Here we compare band gaps for 8 crystals that contain gallium. The values come from calculations with PBE+D3, run in VASP 6.6.1. All structures come from an earlier relaxation with PBE+D3(BJ). One column is different. The mean atomic mass comes from the formula, not from the calculations.

| crystal | band gap (eV) | mean atomic mass (u) |
|---|---|---|
| GaInS2 (P6_3mc) | 1.0 | 62.17 |
| GaInS2 (R3m) | 1.0 | 62.17 |
| GaIn3S4 (Pm) | 0.8 | 67.80 |
| Na2Ga2TeSe3 (P3m1) | 0.0 | 68.74 |
| Ga8Se7S (Cm) | 0.8 | 71.42 |
| GaSe (P6_3mc) | 0.8 | 74.35 |
| Ga2TeSe (P-3m1) | 0.4 | 86.50 |
| Ga2In2TeSe3 (P3m1) | 0.2 | 91.70 |

In most cases, the band gap is smaller when the mean atomic mass is higher. This is a tendency, not a law. Take GaSe and Na2Ga2TeSe3. GaSe has the higher mean atomic mass, 74.35 u against 68.74 u. But its band gap is larger, 0.8 eV against 0.0 eV. By mean atomic mass, GaIn3S4 and Na2Ga2TeSe3 are almost equal (67.80 u and 68.74 u). By band gap, they are not: 0.8 eV against 0.0 eV.

A known pattern: band gaps from PBE+D3 are usually smaller than in measurements.